## Fermi velocity, density of states near the Fermi level and formation energy of crystals that contain germanium

The table lists 8 crystals that contain germanium with their Fermi velocity, density of states near the Fermi level and formation energy. All values were calculated with r2SCAN in the unnamed code.

```
crystal                mean Fermi velocity (×10⁵ m/s)  DOS within 0.2 eV of the Fermi level (states/eV per atom)  formation energy (eV/atom)
SiGe (I-4m2)                                    13.63                                                        0.3                       0.445
MnCoAuGe (F-43m)                                 5.30                                                        0.4                       0.027
WMoSiGe (Pmm2)                                   4.31                                                        0.3                      -0.013
PtGeAs (half-Heusler)                            8.04                                                        0.4                      -0.209
IrRuSiGe (P4mm)                                  5.56                                                        0.4                      -0.274
ScRuGe2 (Heusler)                                4.63                                                        0.5                      -0.388
V2GeC (R3m)                                      2.94                                                        0.6                      -0.532
GdYGe2 (Amm2)                                    4.47                                                        0.5                      -0.950
```

On the whole, a crystal with a higher formation energy has a lower density of states near the Fermi level. This is a tendency, not a law. MnCoAuGe is an exception. Its formation energy is higher than that of WMoSiGe (0.027 eV/atom against -0.013 eV/atom). Yet its density of states near the Fermi level is higher: 0.4 states/eV per atom against 0.3 states/eV per atom. Split the table in two. The 3 crystals that contain silicon have a mean formation energy of 0.053 eV/atom. The others have a mean of -0.410 eV/atom.

These results say nothing about whether each crystal can actually be made. Some of them exist only on paper.